Results for crystals that contain barium: volume per atom and band gap

The volume per atom and band gap reported here for 10 crystals that contain barium are calculated values. They were obtained with SIESTA, using PBE+D3.

\begin{tabular}{lrrr}
\hline
crystal & structure & volume per atom (Å³) & band gap (eV) \\
\hline
Cs2BaSnBr5Cl & Amm2 & 41.793 & 1.89 \\
Ba3Se2S & P-6m2 & 34.699 & 2.33 \\
Ba3In2S3O3 & Imm2 & 23.846 & 0.64 \\
BaCaMg4P4 & P2/m & 23.104 & 1.25 \\
BaSnS2 & P2\_1/c & 29.593 & 1.65 \\
Ba2H3Se6N & P-62m & 24.119 & 0.18 \\
BaCaMg4Sb4 & P2/m & 30.137 & 0.86 \\
Ba3In2Se3O3 & Imm2 & 25.704 & 0.36 \\
BaMg2Sb2 & P-3m1 & 32.199 & 1.09 \\
BaS & rock salt & 32.837 & 2.33 \\
\hline
\end{tabular}

The volume per atom is largest for Cs2BaSnBr5Cl (41.793 Å³) and smallest for BaCaMg4P4 (23.104 Å³). The band gaps and volumes per atom in the table are broadly correlated: crystals with a larger band gap mostly show a larger volume per atom. This trend is not followed by BaCaMg4P4 and Ba3In2Se3O3. For BaCaMg4P4, the band gap is 1.25 eV and the volume per atom is 23.104 Å³, while for Ba3In2Se3O3 they are 0.36 eV and 25.704 Å³. Thus the band gap of BaCaMg4P4 is larger, but its volume per atom is smaller.